Calculated band gaps are given here for 10 crystals of space group I-4. The method is PBE0, and the program is VASP 6.6.1. These calculations start from structures relaxed with PBE. Unlike the other columns, the mean atomic mass follows directly from the formula.

| crystal | band gap (eV) | mean atomic mass (u) |
|---|---|---|
| AlIn4Sb5 | 1.0 | 109.5 |
| AlIn4As5 | 1.2 | 86.1 |
| Ga5As4P | 1.9 | 67.9 |
| Ga2CdTe4 | 2.4 | 108.9 |
| Al2CdTe4 | 3.0 | 96.7 |
| Si4GePbN8 | 3.8 | 36.0 |
| HfSi4GeN8 | 4.4 | 34.0 |
| TiSi4GeN8 | 4.7 | 24.6 |
| YNbSi2O8 | 5.0 | 30.5 |
| ZrHfTi2O8 | 5.5 | 41.1 |

At 5.5 eV, ZrHfTi2O8 has the largest band gap in the table. At the other end stands AlIn4Sb5, with 1.0 eV. Where the band gap is larger, the mean atomic mass is usually lower. Compare Ga2CdTe4 with AlIn4As5. The band gap of Ga2CdTe4 is larger: 2.4 eV against 1.2 eV. The mean atomic mass of Ga2CdTe4 is higher: 108.9 u against 86.1 u. The 3 crystals that contain aluminium have a mean band gap of 1.7 eV. For the others the mean is 4.0 eV.